Point defects in crystals that contain silicon and their maximum atomic spin moment and maximum gap near the Fermi level

The table below lists the maximum atomic spin moment and maximum gap near the Fermi level of 10 point defects in crystals that contain silicon, all calculated at the SCAN level with VASP. The geometries used here are those obtained from an earlier relaxation with PBE.

<table>
<tr><th>crystal</th><th>crystal structure</th><th>defect</th><th>max. spin moment of an atom (μB)</th><th>max. gap near the Fermi level (eV)</th></tr>
<tr><td>Si3N4</td><td>I-43d</td><td>Ga-doped, cell of 28 atoms</td><td>0.08</td><td>4.393</td></tr>
<tr><td>HfSiO4</td><td>I-4m2</td><td>Al-doped, +1% biaxial strain in the (001) plane, cell of 24 atoms</td><td>0.14</td><td>5.081</td></tr>
<tr><td>SiGeO4</td><td>P2_1</td><td>Ga-doped, cell of 24 atoms</td><td>0.21</td><td>4.180</td></tr>
<tr><td>SiO2</td><td>P3_121</td><td>16.7% Al</td><td>0.21</td><td>5.421</td></tr>
<tr><td>TiSi5C6</td><td>P3m1</td><td>Sc-doped, cell of 48 atoms</td><td>0.25</td><td>1.195</td></tr>
<tr><td>Mg4Si3SnN8</td><td>C2</td><td>Mg-on-Si antisite (site 2 of 2), cell of 32 atoms</td><td>0.32</td><td>2.713</td></tr>
<tr><td>Si2GeN4</td><td>Cc</td><td>N-on-Ge antisite, cell of 28 atoms</td><td>0.33</td><td>0.780</td></tr>
<tr><td>Si2N2O</td><td>Cmc2_1</td><td>Ge-doped, cell of 40 atoms</td><td>0.36</td><td>2.708</td></tr>
<tr><td>SiC</td><td>wurtzite</td><td>Si vacancy, cell of 35 atoms</td><td>0.36</td><td>1.241</td></tr>
<tr><td>Si3Ge3N8</td><td>R3</td><td>Si vacancy, cell of 27 atoms</td><td>0.56</td><td>1.687</td></tr>
</table>

Taken as a whole, the table shows the maximum atomic spin moment decreasing as the maximum gap near the Fermi level increases, albeit not in every case. Compare Ge-doped Si2N2O with Sc-doped TiSi5C6. With 2.708 eV against 1.195 eV, Ge-doped Si2N2O has a larger maximum gap near the Fermi level, yet its maximum atomic spin moment of 0.36 μB is larger than the 0.25 μB of Sc-doped TiSi5C6.